### Band gaps of crystals that contain oxygen

We calculated the band gaps of 10 crystals that contain oxygen. The method was PBE+D2. The calculations ran in Quantum ESPRESSO 7.5. The atomic positions and cells had already been relaxed with r2SCAN. The mean atomic mass was not calculated. It is taken from the formula.

| crystal | structure | mean atomic mass (u) | band gap (eV) |
|---|---|---|---|
| YAlO3 | R32 | 32.78 | 4.2 |
| ZrO2 | P4_2/nmc | 41.07 | 4.1 |
| K3NaCr2O8 | P-3m1 | 26.59 | 2.9 |
| Nb2O5 | Pbam | 37.97 | 2.6 |
| Nb2O5 | Pmmn | 37.97 | 2.3 |
| ScInCu2O4 | C2/m | 43.86 | 1.2 |
| Nb2O5 | I4/mmm | 37.97 | 1.1 |
| MgZnCdO3 | Cm | 41.68 | 0.9 |
| Ag2PdO2 | Immm | 70.83 | 0.0 |
| SrRuO3 | Pnma | 47.34 | 0.0 |

As a rule, a larger band gap goes with a lower mean atomic mass in this table. The tendency does not hold for ZrO2 and Nb2O5 (Pbam). The band gap of ZrO2 is 4.1 eV, that of Nb2O5 (Pbam) is 2.6 eV. The mean atomic mass of ZrO2 is 41.07 u, that of Nb2O5 (Pbam) is 37.97 u, so it is higher for ZrO2.